**Maximum shift of a host atom, defect formation energy and outward shift of the neighbours of point defects in crystals that contain gallium**

For 14 point defects in crystals that contain gallium, the maximum shift of a host atom, defect formation energy and outward shift of the neighbours were calculated with PET-MAD-S 1.6, using UPET 0.3.1. The results are given in the following table.

| crystal | crystal structure | defect | max. shift of a host atom (Å) | defect formation energy (eV) | mean outward shift of neighbours (Å) |
|---|---|---|---|---|---|
| AlGa3Sb4 | Cm | Sb vacancy (site 1 of 6), cell of 31 atoms | 0.79 | 3.4 | −0.3 |
| Ga5Sb3As2 | R3m | As-on-Sb antisite (site 1 of 3), cell of 30 atoms | 0.13 | −0.4 | −0.1 |
| Ga3In2Sb5 | C2 | In-on-Ga antisite (site 1 of 2), cell of 30 atoms | 0.14 | 0.0 | 0.1 |
| Ga2InAs3 | Imm2 | In vacancy, cell of 29 atoms | 0.42 | 3.5 | −0.3 |
| AlGaAsN | P3m1 | N vacancy (next to 1 Al and 3 Ga), cell of 31 atoms | 0.19 | 3.1 | 0.0 |
| Ga3PN2 | P3m1 | Ga-on-N antisite (site 3 of 4), cell of 36 atoms | 0.36 | 4.4 | 0.3 |
| Ga2AsP | R3m | P vacancy (site 1 of 2), cell of 31 atoms | 0.41 | 3.7 | −0.1 |
| Al5Ga3Sb8 | Cm | Al-on-Sb antisite (site 6 of 6), cell of 32 atoms | 0.18 | 1.9 | −0.2 |
| GaCd2AgSe4 | Pmn2_1 | Ag vacancy, cell of 31 atoms | 0.26 | 0.7 | −0.2 |
| Ga2TeSe | – | Se-on-Ga antisite (next to 1 Ga and 3 Se), sheet, cell of 36 atoms | 0.40 | 2.2 | 0.2 |
| AlGa | C2/m | Al vacancy, cell of 35 atoms | 0.14 | 0.1 | −0.1 |
| Li3Ga2 | R-3m | Ga-on-Li antisite (next to 8 Ga and 6 Li), cell of 35 atoms | 0.11 | 0.4 | 0.0 |
| GaIn4Sb3P2 | R3m | P vacancy (next to 4 In), cell of 29 atoms | 0.65 | 2.5 | −0.2 |
| AlGaPN | Pmm2 | P vacancy, cell of 31 atoms | 0.43 | 1.4 | −0.2 |

The maximum shift of a host atom ranges from 0.11 Å for the Ga-on-Li antisite in Li3Ga2 to 0.79 Å for the Sb vacancy in AlGa3Sb4. A higher defect formation energy mostly goes together with a larger maximum shift of a host atom in this table. Against the tendency, the Ga-on-N antisite in Ga3PN2 shows a higher defect formation energy than the P vacancy in GaIn4Sb3P2 (4.4 eV against 2.5 eV) together with a smaller maximum shift of a host atom (0.36 Å against 0.65 Å). Of the crystals listed, 4 contain phosphorus. Their mean maximum shift of a host atom is 0.46 Å, while that of the others is 0.28 Å.